**Calculated Young's modulus, longitudinal speed of sound and formation energy of crystals that contain titanium**

The calculations cover 10 crystals that contain titanium. They were run with SevenNet-l3i5 in SevenNet. The table collects the resulting Young's modulus, longitudinal speed of sound and formation energy. Note the difference in origin: the mean atomic mass is set by the formula, while the other values are calculated.

| crystal | structure | Young's modulus (GPa) | longitudinal speed of sound (km/s) | formation energy (eV/atom) | mean atomic mass (u) |
|---|---|---|---|---|---|
| TiMnGa2 | Cmmm | 106.76 | 4.680 | −0.3688 | 60.6 |
| TiTaCo6 | P-6m2 | 155.77 | 5.364 | −0.2697 | 72.8 |
| TiTaWSi6 | P2 | 170.53 | 5.878 | −0.4550 | 64.6 |
| TiNbAl4 | Amm2 | 112.44 | 6.441 | −0.4355 | 41.5 |
| TiTa2Cr2C5 | I4/mmm | 374.68 | 7.018 | −0.3149 | 57.4 |
| YScTi2O7 | C2 | 109.69 | 7.037 | −3.3136 | 31.1 |
| Hf3Ti5N8 | P4/mmm | 342.61 | 7.137 | −1.7530 | 55.4 |
| HfTiCN | P4/mmm | 409.84 | 7.225 | −1.3261 | 63.1 |
| ZrHfTi2VN5 | Imm2 | 296.35 | 7.321 | −1.5728 | 48.6 |
| TiMoCN | P4/mmm | 303.60 | 8.026 | −0.7107 | 42.5 |

- Look at the longitudinal speed of sound and the formation energy side by side. Where the longitudinal speed of sound is higher, the formation energy is mostly lower.
- Compare TiMoCN with YScTi2O7. The longitudinal speed of sound of TiMoCN is higher, 8.026 km/s against 7.037 km/s. But the formation energy of TiMoCN is higher, −0.7107 eV/atom against −3.3136 eV/atom.
- Compare TiTa2Cr2C5 with YScTi2O7. The longitudinal speed of sound is almost equal, 7.018 km/s against 7.037 km/s. The formation energy, however, is −0.3149 eV/atom against −3.3136 eV/atom.